The entries in the table are the minimum direct gap and effective hole mass of 10 crystals of three elements, computed with r2SCAN+D3(BJ) in GPAW 26.7.0. The geometries entering these calculations come from an earlier relaxation with PBEsol. The column with the mean atomic mass is taken from the formula of each crystal rather than computed.

| crystal | minimum direct gap (eV) | hole mass (mₑ) | mean atomic mass (u) |
|---|---|---|---|
| Al4GaAs5 (Imm2) | 1.861 | 0.24 | 55.2 |
| Al2InAs3 (I-4m2) | 1.608 | 0.21 | 65.6 |
| Al2SbAs (P3m1) | 0.779 | 0.27 | 62.7 |
| InAlN2 (Pmc2_1) | 1.798 | 0.58 | 42.5 |
| MgCd3S4 (P-4m2) | 2.034 | 0.46 | 61.2 |
| Ga3InP4 (P-4m2) | 1.823 | 0.23 | 56.0 |
| Cd3HgS4 (P-4m2) | 1.084 | 0.29 | 83.3 |
| Cu4BrCl3 (P3m1) | 1.017 | 0.96 | 55.1 |
| ZnCd3S4 (P-4m2) | 1.728 | 0.36 | 66.4 |
| Cs2RbI3 (I4/mmm) | 4.544 | 1.24 | 122.0 |

If the crystals are sorted by minimum direct gap, their effective hole mass shows no clear pattern. The largest minimum direct gap in the table belongs to Cs2RbI3 (4.544 eV), the smallest to Al2SbAs (0.779 eV).